## Crystals of space group R-3 compared by lattice parameter a, minimum direct gap and density

For 9 crystals of space group R-3 the table gives lattice parameter a, minimum direct gap and density. The numbers were calculated with r2SCAN+rVV10, run in VASP 6.6.1. The mean atomic mass column comes from the formula alone, not from the calculations.

| crystal | mean atomic mass (u) | a (Å) | minimum direct gap (eV) | density (g/cm³) |
|---|---|---|---|---|
| Li2NbSbO6 | 32 | 5.15 | 3.728 | 5.13 |
| CrF6 | 24 | 4.69 | 1.944 | 3.37 |
| NaAuC2N2 | 45 | 6.37 | 1.526 | 4.52 |
| Li2VSbO6 | 28 | 4.99 | 2.199 | 4.86 |
| FePSe3 | 65 | 6.08 | 0.641 | 5.37 |
| AgBiP2Se6 | 85 | 6.67 | 1.674 | 5.51 |
| ZnCdC2S6 | 39 | 5.86 | 1.433 | 3.57 |
| PbPTe3 | 124 | 7.46 | 1.243 | 6.07 |
| SnPS3 | 49 | 6.58 | 1.942 | 3.41 |

Crystals with a higher mean atomic mass tend to have a smaller minimum direct gap, though not in every case. Compare Li2NbSbO6 and CrF6. The mean atomic mass of Li2NbSbO6 is higher (32 u against 24 u), but its minimum direct gap is larger (3.728 eV against 1.944 eV).

AgBiP2Se6 and ZnCdC2S6 likewise go against the tendency. Although AgBiP2Se6 has a higher mean atomic mass than ZnCdC2S6 (85 u and 39 u), the minimum direct gap of AgBiP2Se6 is larger (1.674 eV and 1.433 eV). Split the table: the 4 crystals that contain phosphorus average 1.375 eV in minimum direct gap, the remaining ones 2.166 eV.